This entry collects the distance to the site's neighbours and change in volume per atom of 8 point defects in crystals that contain indium. The values are results of SevenNet-0+D3(BJ) calculations performed with SevenNet.

\begin{tabular}{lrrrr}
\hline
crystal & crystal structure & defect & mean distance to neighbours (Å) & change in volume (\%) \\
\hline
YScInN3 & P3m1 & Ti-doped, cell of 24 atoms & 2.24 & -3.49 \\
GaInN2 & R3m & 25\% S & 2.50 & 11.56 \\
Ga2InP3 & P3m1 & Sn-doped, cell of 24 atoms & 2.54 & 2.12 \\
GaInSb2 & P3m1 & 25\% Si & 2.56 & -5.96 \\
Ga2InAs2P & P3m1 & 25\% S & 2.57 & -1.27 \\
CuInS2 & I-42d & Bi-doped, cell of 32 atoms & 2.68 & 1.43 \\
AlIn5Sb6 & Cm & 10\% Cd & 2.79 & -0.56 \\
InSb & wurtzite & 25\% Pb & 3.01 & 4.34 \\
\hline
\end{tabular}

Of the crystals in the table, InSb with 25% Pb has the largest distance to the site's neighbours, at 3.01 Å, and Ti-doped YScInN3 the smallest, at 2.24 Å. The distance to the site's neighbours and the change in volume per atom do not appear to be related in any systematic way here. Sn-doped Ga2InP3 and GaInSb2 with 25% Si have nearly the same distance to the site's neighbours (2.54 Å and 2.56 Å) but clearly different values of change in volume per atom (2.12 % and -5.96 %).